The 7 sheets that contain tellurium in the table are listed with their electron affinity and ionisation energy. These were obtained from calculations with PW91 in Quantum ESPRESSO 7.5. Before these calculations, the structures were relaxed with r2SCAN.

| crystal | electron affinity (eV) | ionisation energy (eV) |
|---|---|---|
| ScTeCl | 5.0 | 7.0 |
| GaTeCl | 4.3 | 6.6 |
| Zr4TeSe3S4 | 5.3 | 5.6 |
| PbBi2Te4 | 4.5 | 5.5 |
| Zr2TeSeS2 | 5.3 | 5.3 |
| Hf2TeSeS2 | 5.1 | 5.3 |
| Pb3Bi2Sb4Te12 | 4.4 | 5.2 |

In this table, the ionisation energy and the electron affinity show no clear relation. The 3 crystals that contain sulfur have a mean electron affinity of 5.2 eV. The others have a mean of 4.5 eV.